For 12 films that contain vanadium, we calculated the mean nearest-neighbour distance and work function with PBE, using VASP, and gathered the results in the table.

```
crystal           crystal structure                     film  mean nearest-neighbour distance (Å)  work function (eV)
Ta3V2W5(100)                      –    8 Å, V at the surface                                2.676                3.66
V3Ga(010)                      Cmmm                    6.2 Å                                2.571                4.53
VNi4Mo(010)                       –   7 Å, Mo at the surface                                2.516                4.56
TiVSi3Ge(100)                    C2                    6.2 Å                                2.503                4.28
VSi2(0001)                   P6_422                    4.2 Å                                2.449                4.33
VCoSi(110)                        –  12 Å, Si at the surface                                2.294                4.41
NbVBC(110)                        –   8 Å, Nb at the surface                                2.085                4.07
TiVW2N2(100)                   Imm2                    8.4 Å                                2.058                3.84
TaNb3V2N6(10-10)              P-62m                    4.3 Å                                2.037                3.78
VWC(100)                     Pmn2_1                    7.4 Å                                2.012                4.24
NbVN2(11-20)                   P3m1                    7.8 Å                                1.912                3.87
VWO4(100)                      Cmmm                    6.6 Å                                1.872                4.62
```

No crystal in the table exceeds the mean nearest-neighbour distance of Ta3V2W5(100), at 2.676 Å, and none falls below that of VWO4(100), at 1.872 Å. Knowing the work function of a crystal here tells you little about its mean nearest-neighbour distance.